This table collects calculated surface energy and net spin moment per atom for 9 films with (001) faces. The method throughout is PBEsol, and the program is VASP.

| crystal | crystal structure | film | surface energy (J/m²) | net moment per atom (μB) |
|---|---|---|---|---|
| SrNiO2(001) | Cmcm | 5.6 Å | 1.1 | 0.2 |
| VO2(001) | rutile | 7.0 Å | 1.4 | 0.2 |
| Ta2CoO6(001) | P4_2/mnm | 18.0 Å | 2.3 | 0.3 |
| CeTe(001) | rock salt | 6.2 Å | 0.5 | 0.6 |
| FeB(001) | Cmcm | 7.4 Å | 3.5 | 0.7 |
| CoRh(001) | C2/m | 15.8 Å | 2.6 | 1.1 |
| MnSe(001) | rock salt | 5.2 Å | 0.3 | 2.3 |
| Fe(001) | bcc | 5.6 Å | 3.0 | 2.6 |
| GdP(001) | rock salt | 11.3 Å | 0.8 | 3.5 |

The surface energy ranges from 0.3 J/m² for MnSe(001) to 3.5 J/m² for FeB(001). Sorting the table by the surface energy leaves the net spin moment per atom without any clear pattern.